Effective electron mass and band gap of crystals of space group P4/mmm

For 7 crystals of space group P4/mmm, the effective electron mass and band gap given below were calculated with r2SCAN, using VASP. These calculations used structures relaxed in advance with PBE. Unlike the other columns, the mean atomic mass is obtained directly from the formula and not from the calculations.

\begin{tabular}{lrrr}
\hline
crystal & electron mass (mₑ) & mean atomic mass (u) & band gap (eV) \\
\hline
Cs5ICl4 & 0.46 & 93 & 4.60 \\
Sr3Hf2SnO9 & 0.43 & 59 & 3.35 \\
La2LuAlO6 & 0.65 & 58 & 2.71 \\
CaZrSO2 & 0.47 & 39 & 2.39 \\
Sr3HfSn2O9 & 0.28 & 55 & 2.33 \\
ZrPbSeO2 & 0.16 & 82 & 1.37 \\
ScAlBi2O6 & 0.19 & 59 & 1.14 \\
\hline
\end{tabular}

A larger effective electron mass tends to accompany a larger band gap, though not in every case. La2LuAlO6 and Cs5ICl4 are one exception. La2LuAlO6 has the larger effective electron mass of the two, 0.65 mₑ compared with 0.46 mₑ, while its band gap, 2.71 eV, is smaller than that of Cs5ICl4, 4.60 eV. The largest and smallest values of the band gap are those of Cs5ICl4 (4.60 eV) and ScAlBi2O6 (1.14 eV).